Table of Young's modulus, lattice parameter a, elastic constant C13 and elastic constant C12 for crystals of space group P-3m1 that contain nitrogen

The table below lists Young's modulus, lattice parameter a, elastic constant C13 and elastic constant C12 for 6 crystals of space group P-3m1 that contain nitrogen. These are calculated values, obtained with r2SCAN using the unnamed plane-wave code.

| crystal | Young's modulus (GPa) | a (Å) | C13 (GPa) | C12 (GPa) |
|---|---|---|---|---|
| Hf2NbCN2 | 454.06 | 3.2073 | 181 | 144.57 |
| ZrHf2C2N | 458.65 | 3.2730 | 121 | 122.55 |
| HfNb2CN2 | 419.34 | 3.1793 | 200 | 134.72 |
| YIn2N3 | 245.38 | 3.3775 | 92 | 110.86 |
| TaNbN2 | 553.57 | 2.9170 | 168 | 229.62 |
| Nb4Al2CN | 295.69 | 3.0417 | 130 | 127.82 |

- On the whole, the elastic constant C12 goes down as the lattice parameter a goes up: where the lattice parameter a is larger, the elastic constant C12 is usually lower.
- The trend does not hold everywhere. Hf2NbCN2 has a larger lattice parameter a than Nb4Al2CN (3.2073 Å vs. 3.0417 Å), and still its elastic constant C12 (144.57 GPa) is higher than that of Nb4Al2CN (127.82 GPa).
- Of all the entries, YIn2N3 comes out with the largest lattice parameter a (3.3775 Å) and TaNbN2 with the smallest (2.9170 Å).